**Films that contain barium and their computed density of states near the Fermi level and surface energy**

These are my PBEsol results from GPAW for 13 films that contain barium, listing the density of states near the Fermi level and surface energy of each.

```
crystal,crystal structure,film,DOS within 0.2 eV of the Fermi level (states/eV per atom),surface energy (J/m²)
Ba2Ag2CS(11-20),P-6m2,6.4 Å,0.597,0.59
Ba2N(11-20),R-3m,7.9 Å,0.382,0.27
Ba2SiGe(010),Amm2,5.0 Å,1.177,0.74
Ba2SrSi6(010),C2/m,6.0 Å,0.553,0.70
BaCo2Ge2(100),I4/mmm,4.0 Å,0.697,1.30
Ba3Al2Si2(010),Immm,5.0 Å,1.018,0.66
BaSrSi4(100),I-4m2,4.5 Å,0.595,0.85
BaTaS3(10-10),P6_3/mmc,17.7 Å,0.302,0.29
BaPb(100),Cmcm,7.9 Å,0.935,0.71
BaPb3(0001),R-3m,14.3 Å,0.455,0.44
BaSi2(11-20),P-3m1,8.1 Å,0.386,0.59
BaSrRuO4(100),I4mm,9.7 Å,0.689,1.11
BaPtSb(11-20),P-6m2,11.3 Å,0.644,0.82
```

The surface energy and the density of states near the Fermi level follow each other fairly well: a higher surface energy mostly means a higher density of states near the Fermi level, with some exceptions. One case that doesn't fit is BaSrSi4(100) compared with Ba3Al2Si2(010). The surface energy of BaSrSi4(100) is 0.85 J/m² and that of Ba3Al2Si2(010) is 0.66 J/m², but the density of states near the Fermi level of BaSrSi4(100) (0.595 states/eV per atom) is lower than the 1.018 states/eV per atom of Ba3Al2Si2(010).